Table of maximum atomic spin moment and maximum gap near the Fermi level: nitrogen vacancies

Each row below is one of 10 nitrogen vacancies, with its maximum atomic spin moment and maximum gap near the Fermi level as calculated by CP2K using PBE. We started from structures that had been relaxed with PBEsol.

| crystal | crystal structure | defect | max. spin moment of an atom (μB) | max. gap near the Fermi level (eV) |
|---|---|---|---|---|
| Sr2BBrN2 | R-3m | N vacancy, cell of 23 atoms | 0.267 | 2.8 |
| MgZnSi2N4 | P2_1 | N vacancy (site 4 of 4), cell of 31 atoms | 0.354 | 1.9 |
| Si3N4 | I-43d | N vacancy, cell of 27 atoms | 0.265 | 1.8 |
| Si3Ge3N8 | R3 | N vacancy (next to 3 Ge), cell of 27 atoms | 0.234 | 1.6 |
| Si5GeN8 | Pm | N vacancy (site 2 of 8), cell of 27 atoms | 0.630 | 1.5 |
| Sc2Al3GaN6 | Cm | N vacancy (next to 1 Al, 1 Ga and 2 Sc), cell of 35 atoms | 0.260 | 1.3 |
| ScAl2GaN4 | Pm | N vacancy (next to 1 Al, 1 Ga and 2 Sc), +3% biaxial strain in the (010) plane, cell of 31 atoms | 0.277 | 1.3 |
| Si4GeSnN8 | Pm | N vacancy (site 1 of 8), cell of 27 atoms | 0.346 | 0.8 |
| Ge3N4 | I-43d | N vacancy, cell of 27 atoms | 0.200 | 0.8 |
| SiGe5N8 | I-4 | N vacancy (next to 2 Ge and 1 Si), cell of 27 atoms | 0.390 | 0.7 |

The maximum gap near the Fermi level does not follow the maximum atomic spin moment in any obvious pattern within this set. The mean maximum gap near the Fermi level is 1.1 eV for the 5 crystals that contain germanium and 1.8 eV for all the others. Similar maximum atomic spin moment does not guarantee similar maximum gap near the Fermi level: the N vacancy in Sr2BBrN2 has 0.267 μB and 2.8 eV, while the N vacancy in Si3N4 has 0.265 μB and 1.8 eV.